The table below gives calculated values of the maximum atomic spin moment and maximum gap near the Fermi level for 8 point defects in crystals that contain aluminium. All calculations used r2SCAN+D3(BJ) as implemented in GPAW 26.7.0. The crystal structures used here had previously been relaxed with PBE.

| crystal | crystal structure | defect | max. spin moment of an atom (μB) | max. gap near the Fermi level (eV) |
|---|---|---|---|---|
| Al2GaIn3N6 | P3m1 | Si-doped, cell of 36 atoms | 0.203 | 0.327 |
| Ga3AlAs4 | Cm | Ga vacancy (site 1 of 3), cell of 31 atoms | 0.180 | 0.644 |
| GaAlN2 | P-4m2 | Ge-doped, cell of 32 atoms | 0.164 | 0.774 |
| Al4GaP5 | R3m | Al vacancy (site 3 of 4), cell of 29 atoms | 0.260 | 1.057 |
| Al4Ga4As3P5 | Cm | Ga vacancy (site 1 of 4), cell of 31 atoms | 0.203 | 1.236 |
| Al3GaAs2P2 | Pmm2 | Al vacancy (site 2 of 3), cell of 31 atoms | 0.138 | 1.265 |
| Al5GaN6 | P31m | 16.7% C | 0.194 | 3.053 |
| Zn2Al3GaO8 | R-3m | Zn vacancy, cell of 27 atoms | 0.322 | 3.565 |

At 0.322 μB, the maximum atomic spin moment of the Zn vacancy in Zn2Al3GaO8 is the largest in the table. That of the Al vacancy in Al3GaAs2P2, 0.138 μB, is the smallest. The maximum atomic spin moment and the maximum gap near the Fermi level do not appear to be related in any systematic way here. The 3 crystals that contain arsenic have a mean maximum atomic spin moment of 0.174 μB, compared with 0.229 μB for the rest.